A survey of films with (10-10) faces that contain tellurium by calculated surface energy and mean nearest-neighbour distance

Listed below are 6 films with (10-10) faces that contain tellurium, each with its surface energy and mean nearest-neighbour distance as calculated with PET-MAD-S 1.6 in UPET.

| crystal | crystal structure | film | surface energy (J/m²) | mean nearest-neighbour distance (Å) |
|---|---|---|---|---|
| HgTe(10-10) | wurtzite | 16.0 Å | 0.16 | 2.8051 |
| CdTe(10-10) | wurtzite | 8.1 Å | 0.24 | 2.7658 |
| Pb3Te2S(10-10) | P-3m1 | 15.6 Å | 0.32 | 2.9563 |
| MgTe(10-10) | wurtzite | 7.9 Å | 0.33 | 2.7210 |
| PdTe2(10-10) | CdI2 type | 17.7 Å | 0.35 | 2.6864 |
| IrTe2(10-10) | CdI2 type | 3.4 Å | 0.70 | 2.5929 |

At the top of the range in mean nearest-neighbour distance stands Pb3Te2S(10-10) with 2.9563 Å, while IrTe2(10-10), with 2.5929 Å, sits at the bottom. Broadly, the surface energy and the mean nearest-neighbour distance move in opposite directions, with some exceptions. An exception appears with Pb3Te2S(10-10) and HgTe(10-10). Although Pb3Te2S(10-10) has the higher surface energy (0.32 J/m² against 0.16 J/m²), its mean nearest-neighbour distance of 2.9563 Å is larger than the 2.8051 Å of HgTe(10-10).